Calculated outward shift of the neighbours and defect formation energy of molybdenum vacancies

Calculated outward shift of the neighbours and defect formation energy are given below for 12 molybdenum vacancies. All values were obtained with PBE+D3(BJ) using the unnamed code.

| crystal | crystal structure | defect | mean outward shift of neighbours (Å) | defect formation energy (eV) |
|---|---|---|---|---|
| WMoS2O2 | P-6m2 | Mo vacancy, cell of 23 atoms | 0.15 | 4.161 |
| TaMoSe4 | P-6m2 | Mo vacancy, cell of 23 atoms | -0.05 | 5.064 |
| WMo3Se6S2 | Cm | Mo vacancy (site 1 of 3), cell of 23 atoms | -0.01 | 5.421 |
| NbMoSe2S2 | P3m1 | Mo vacancy, cell of 23 atoms | 0.03 | 5.459 |
| Mo4TeSe4S3 | P3m1 | Mo vacancy (site 2 of 4), cell of 47 atoms | -0.03 | 5.628 |
| WMo3Se3S5 | Pm | Mo vacancy (next to 4 S and 2 Se), cell of 23 atoms | 0.01 | 5.825 |
| TaWMo2S8 | Imm2 | Mo vacancy, cell of 23 atoms | 0.06 | 6.392 |
| TaMoS4 | P-6m2 | Mo vacancy, +1% biaxial strain in the (0001) plane, cell of 23 atoms | 0.06 | 6.761 |
| W3MoSeS7 | P3m1 | Mo vacancy, cell of 47 atoms | -0.01 | 6.846 |
| WMoS4 | P-3m1 | Mo vacancy, cell of 47 atoms | -0.02 | 6.907 |
| Mo4SeS7 | P3m1 | Mo vacancy (site 1 of 4), cell of 47 atoms | -0.01 | 6.907 |
| WMo3S8 | Pmm2 | Mo vacancy (site 1 of 3), cell of 23 atoms | -0.02 | 6.921 |

In terms of outward shift of the neighbours, the Mo vacancy in WMoS2O2 comes top with 0.15 Å and the Mo vacancy in TaMoSe4 bottom with -0.05 Å. Knowing the defect formation energy of a crystal in this set gives little indication of its outward shift of the neighbours. Averaged over the 7 crystals that contain selenium, the outward shift of the neighbours is -0.01 Å, compared with 0.05 Å for the others. The energies listed are for neutral defects, and the atoms removed or added are exchanged with the pure elements.